The table lists formation energy, mean nearest-neighbour distance and band gap for 6 crystals of space group Cmc2_1, calculated with PBE in VASP. The atomic mass column needs no calculation. Each value derives from the formula.

| crystal | formation energy (eV/atom) | mean nearest-neighbour distance (Å) | band gap (eV) | mean atomic mass (u) |
|---|---|---|---|---|
| LiSi2N3 | -1.1554 | 1.7804 | 5.057 | 17.52 |
| GaIn2P3 | -0.2837 | 2.4496 | 0.807 | 65.38 |
| GaIn2N3 | -0.0808 | 2.0431 | 0.206 | 56.90 |
| Si5C | 0.2706 | 2.0860 | 0.000 | 25.41 |
| GaIn2As3 | -0.2626 | 2.5535 | 0.000 | 87.35 |
| GaIn2Sb3 | -0.1220 | 2.7511 | 0.000 | 110.77 |

The mean nearest-neighbour distance ranges from 1.7804 Å for LiSi2N3 to 2.7511 Å for GaIn2Sb3. Sorting by mean nearest-neighbour distance roughly sorts by mean atomic mass too: the larger the mean nearest-neighbour distance, the higher the mean atomic mass, on the whole. Not every pair follows the rule. The mean nearest-neighbour distance of Si5C is larger than that of GaIn2N3, 2.0860 Å against 2.0431 Å, yet its mean atomic mass, 25.41 u, is lower than that of GaIn2N3, 56.90 u.